### Crystals of space group C2/m: maximum zone-centre phonon frequency without LO shift, minimum optical phonon frequency and Young's modulus

This table gives calculated values of the maximum zone-centre phonon frequency without LO shift, minimum optical phonon frequency and Young's modulus for 17 crystals of space group C2/m. The calculations used PET-OMat-S as implemented in UPET.

```json
[
  {"crystal": "FeReB8", "max. phonon at Γ, no LO shift (cm⁻¹)": 909, "min. optical phonon at Γ (cm⁻¹)": 174.2, "Young's modulus (GPa)": 457},
  {"crystal": "Li2CoRhO4", "max. phonon at Γ, no LO shift (cm⁻¹)": 547, "min. optical phonon at Γ (cm⁻¹)": 173.6, "Young's modulus (GPa)": 162},
  {"crystal": "Zr6C5N", "max. phonon at Γ, no LO shift (cm⁻¹)": 635, "min. optical phonon at Γ (cm⁻¹)": 169.2, "Young's modulus (GPa)": 385},
  {"crystal": "TiNb2Al9", "max. phonon at Γ, no LO shift (cm⁻¹)": 375, "min. optical phonon at Γ (cm⁻¹)": 139.3, "Young's modulus (GPa)": 212},
  {"crystal": "Al3Rh2Ir", "max. phonon at Γ, no LO shift (cm⁻¹)": 340, "min. optical phonon at Γ (cm⁻¹)": 111.9, "Young's modulus (GPa)": 244},
  {"crystal": "Zr8C3N5", "max. phonon at Γ, no LO shift (cm⁻¹)": 598, "min. optical phonon at Γ (cm⁻¹)": 111.7, "Young's modulus (GPa)": 369},
  {"crystal": "Sc5In2N7", "max. phonon at Γ, no LO shift (cm⁻¹)": 601, "min. optical phonon at Γ (cm⁻¹)": 108.3, "Young's modulus (GPa)": 289},
  {"crystal": "Fe6Ru", "max. phonon at Γ, no LO shift (cm⁻¹)": 288, "min. optical phonon at Γ (cm⁻¹)": 107.8, "Young's modulus (GPa)": 203},
  {"crystal": "ZrTiCo4Si4", "max. phonon at Γ, no LO shift (cm⁻¹)": 504, "min. optical phonon at Γ (cm⁻¹)": 106.6, "Young's modulus (GPa)": 221},
  {"crystal": "Hf6CN5", "max. phonon at Γ, no LO shift (cm⁻¹)": 617, "min. optical phonon at Γ (cm⁻¹)": 103.6, "Young's modulus (GPa)": 370},
  {"crystal": "Au3Pd2", "max. phonon at Γ, no LO shift (cm⁻¹)": 167, "min. optical phonon at Γ (cm⁻¹)": 72.1, "Young's modulus (GPa)": 89},
  {"crystal": "HfV2IrO8", "max. phonon at Γ, no LO shift (cm⁻¹)": 752, "min. optical phonon at Γ (cm⁻¹)": 71.1, "Young's modulus (GPa)": 252},
  {"crystal": "MnRhSb6", "max. phonon at Γ, no LO shift (cm⁻¹)": 249, "min. optical phonon at Γ (cm⁻¹)": 60.5, "Young's modulus (GPa)": 102},
  {"crystal": "Tl2BiSbTe4", "max. phonon at Γ, no LO shift (cm⁻¹)": 122, "min. optical phonon at Γ (cm⁻¹)": 29.4, "Young's modulus (GPa)": 33},
  {"crystal": "SnPb4Se4S", "max. phonon at Γ, no LO shift (cm⁻¹)": 170, "min. optical phonon at Γ (cm⁻¹)": 16.6, "Young's modulus (GPa)": 60},
  {"crystal": "ZrNbN2", "max. phonon at Γ, no LO shift (cm⁻¹)": 525, "min. optical phonon at Γ (cm⁻¹)": -63.1, "Young's modulus (GPa)": 271},
  {"crystal": "Ti5MoN6", "max. phonon at Γ, no LO shift (cm⁻¹)": 576, "min. optical phonon at Γ (cm⁻¹)": -123.8, "Young's modulus (GPa)": 361}
]
```

The Young's modulus ranges from 33 GPa for Tl2BiSbTe4 to 457 GPa for FeReB8. On the whole, the maximum zone-centre phonon frequency without LO shift and the Young's modulus rise together: where the maximum zone-centre phonon frequency without LO shift is higher, the Young's modulus is mostly higher too. One counterexample is Li2CoRhO4, whose maximum zone-centre phonon frequency without LO shift of 547 cm⁻¹ is higher than that of Al3Rh2Ir (340 cm⁻¹), although its Young's modulus, 162 GPa, is lower than the 244 GPa of Al3Rh2Ir. Of the crystals listed, 3 contain carbon. Their mean Young's modulus is 375 GPa, while that of the others is 211 GPa. In the table of phonon frequencies, negative values stand for imaginary frequencies, which indicate that the structure is not stable in this form.